Table of band gaps for crystals that contain barium

Here are 8 crystals that contain barium with their band gaps, calculated with PBEsol using GPAW 26.7.0 with local orbitals. Relaxation of the structures was done earlier, with r2SCAN. Keep in mind that the mean atomic mass comes from the formula, not from the calculations.

| crystal | structure | mean atomic mass (u) | band gap (eV) |
|---|---|---|---|
| BaSiF6 | R-3m | 34.9 | 7.51 |
| BaGeF6 | R-3m | 40.5 | 5.74 |
| BaTiF6 | R-3m | 37.4 | 4.33 |
| Ba2YNbO6 | Fm-3m | 55.2 | 2.80 |
| BaTiO3 | I4/m | 46.6 | 2.50 |
| Ba3GeSe4 | P4/mmm | 100.1 | 1.15 |
| BaMoS4 | I4_1/a | 60.3 | 0.97 |
| BaSi2 | CdI2 type | 64.5 | 0.00 |

Where the mean atomic mass is higher, the band gap tends to be smaller. Against this, BaGeF6 has a higher mean atomic mass than BaTiF6 (40.5 u against 37.4 u), while its band gap is larger: 5.74 eV against 4.33 eV. On average, the band gap is 5.86 eV for the 3 crystals that contain fluorine and 1.48 eV for the others.

The band gaps here come from PBEsol, which usually gives smaller values than measurements do.